### Comparing crystals of space group P4/nmm by volume per atom and density

This page gives calculated volume per atom and density for 20 crystals of space group P4/nmm. The calculations were done in the unnamed plane-wave code at the PBE level. Unlike the other columns, the mean atomic mass needs no calculation beyond the formula.

| crystal | volume per atom (Å³) | density (g/cm³) | mean atomic mass (u) |
|---|---|---|---|
| SiC | 10.9 | 3.05 | 20.0 |
| GaC2 | 11.1 | 4.66 | 31.2 |
| CdO3 | 14.7 | 4.54 | 40.1 |
| CsH2 | 20.6 | 3.63 | 45.0 |
| YBe | 19.7 | 4.13 | 49.0 |
| CrCo2 | 11.3 | 8.35 | 56.6 |
| ZnMoP | 14.4 | 7.40 | 64.1 |
| LaNbF2 | 17.7 | 6.34 | 67.5 |
| TlH2 | 13.7 | 8.35 | 68.8 |
| CdS | 36.5 | 3.29 | 72.2 |
| EuZnAsF | 19.5 | 6.62 | 77.8 |
| ZrMo3C | 14.9 | 8.71 | 78.2 |
| Te2O | 26.8 | 5.60 | 90.4 |
| Cd2Ge | 23.0 | 7.17 | 99.1 |
| IrC | 11.8 | 14.43 | 102.1 |
| NbSb | 21.0 | 8.50 | 107.3 |
| CsPdMo | 28.9 | 6.42 | 111.8 |
| PdSbTe | 25.0 | 7.87 | 118.6 |
| CaTl2 | 31.0 | 8.00 | 149.6 |
| Os | 14.3 | 22.03 | 190.2 |

The highest density in the table belongs to Os (22.03 g/cm³), the lowest density to SiC (3.05 g/cm³). There is a rough trend that the density is higher where the mean atomic mass is higher. Te2O and CrCo2 go the other way. Although the mean atomic mass of Te2O (90.4 u) is higher than that of CrCo2 (56.6 u), the density of Te2O (5.60 g/cm³) is lower than that of CrCo2 (8.35 g/cm³). Te2O is the less dense of the two even though its atoms are heavier. The reason is that they take up more room, with a volume per atom of 26.8 Å³ against 11.3 Å³ for CrCo2.